We calculated minimum direct gap and formation energy for 9 crystals that contain yttrium. All values come from PBEsol calculations carried out in VASP.

| crystal | structure | minimum direct gap (eV) | formation energy (eV/atom) |
|---|---|---|---|
| LuYSi2O7 | C2/m | 4.7 | -3.3221 |
| YScAl2O6 | R32 | 4.1 | -3.3625 |
| Y2MgSnO6 | P4/mmm | 2.8 | -2.5548 |
| Ba3Y2O6 | I4/mmm | 2.5 | -3.0535 |
| Y2GeS4 | I-4m2 | 1.4 | -1.5218 |
| Y2Al3N5 | Immm | 1.3 | -1.2688 |
| Y3Sc2GaN6 | P3m1 | 0.8 | -1.5961 |
| YSc3Al2N6 | Pmm2 | 0.4 | -1.6570 |
| Y2ScGaN4 | P4mm | 0.3 | -1.3948 |

In minimum direct gap, the table spans from Y2ScGaN4, at 0.3 eV, up to LuYSi2O7, at 4.7 eV. In most pairs of crystals, the one with the larger minimum direct gap has the lower formation energy. A departure from this pattern is seen for Y2GeS4 and YSc3Al2N6. Their minimum direct gaps are 1.4 eV and 0.4 eV, so Y2GeS4 has the larger minimum direct gap, but the formation energies are -1.5218 eV/atom and -1.6570 eV/atom, so the formation energy of Y2GeS4 is higher. The 4 crystals that contain oxygen have a mean minimum direct gap of 3.5 eV, compared with 0.8 eV for the others.